Below you will find 18 crystals that contain nitrogen. Their volume per atom, minimum optical phonon frequency and bulk modulus were calculated with PBEsol, and VASP was the program used.

```
crystal,structure,volume per atom (Å³),min. optical phonon at Γ (cm⁻¹),bulk modulus (GPa)
In2PN,P-4m2,20.020,85,91
NaS3N,R-3c,18.306,-52,21
AlGa2As2N,Imm2,18.011,63,93
Ga2InSbN2,Imm2,16.911,68,93
Al4SbAsN2,P-42m,16.619,109,101
Zr4CN,Cmmm,16.201,60,176
AlGa3P2N2,Cmm2,15.222,121,119
SrCuN,P6_3/mmc,14.817,103,96
Pt3N,P6_322,13.437,52,262
YScAl2N4,P-42m,13.073,169,157
Y2GaN3,I4/mmm,13.069,-250,164
Sc2AlN3,I-4m2,12.926,173,162
NbN,wurtzite,12.857,98,243
LaAlInN3,P3m1,12.786,62,163
YSc2InN4,P4/mmm,12.416,99,188
VN,wurtzite,10.387,108,249
VMoN2,Imm2,9.162,272,372
GaBN2,P-4m2,8.358,337,264
```

As a general pattern, the bulk modulus tends to be lower where the volume per atom is larger. Some crystals may not follow it. Looking closely, Pt3N and LaAlInN3 do not fit the pattern. The volume per atom is 13.437 Å³ for Pt3N and 12.786 Å³ for LaAlInN3, while the bulk modulus is 262 GPa for Pt3N and 163 GPa for LaAlInN3, so the bulk modulus of Pt3N is higher. Here is a simple rule for reading the table: a negative phonon frequency is really an imaginary one. If such a value appears, the structure is not stable in this form.